### Band gap, volume per atom and density across crystals of space group Cm

Below are band gap, volume per atom and density of 10 crystals of space group Cm. All values come from PBE calculations in VASP 6.6.1.

| crystal | band gap (eV) | volume per atom (Å³) | density (g/cm³) |
|---|---|---|---|
| Ta2Nb3N5 | 0.000 | 10.94 | 10.8 |
| Ti2TaNb3N6 | 0.000 | 10.43 | 8.5 |
| TaNb3As6P2 | 0.000 | 17.85 | 7.5 |
| Nb4AsP3 | 0.000 | 16.39 | 6.8 |
| MgCdCu4O6 | 0.000 | 12.59 | 5.4 |
| Ga4P3N | 0.000 | 18.41 | 4.4 |
| AlGaAsP | 1.185 | 22.21 | 3.8 |
| Li2CuTeS3I | 1.181 | 24.27 | 3.7 |
| CuAgN2O4 | 1.470 | 16.34 | 3.3 |
| Mg10Al3In | 0.000 | 21.95 | 2.4 |

In most cases, the volume per atom decreases as the density increases. One exception is Ga4P3N compared with CuAgN2O4: its density is higher (4.4 g/cm³ against 3.3 g/cm³), but its volume per atom is larger (18.41 Å³ against 16.34 Å³).

The higher density of Ga4P3N despite its larger volume per atom follows from its mean atomic mass, 48.2 u compared with 32.9 u for CuAgN2O4. The tendency also fails for TaNb3As6P2 and MgCdCu4O6. With density values of 7.5 g/cm³ and 5.4 g/cm³, TaNb3As6P2 has the higher density, yet its volume per atom, 17.85 Å³, is larger than that of MgCdCu4O6, 12.59 Å³. TaNb3As6P2 is denser than MgCdCu4O6 because its mean atomic mass, 80.9 u, exceeds that of MgCdCu4O6, 40.6 u, by enough to offset its larger volume per atom. The 3 crystals that contain tantalum have a mean volume per atom of 13.07 Å³, the others one of 18.88 Å³.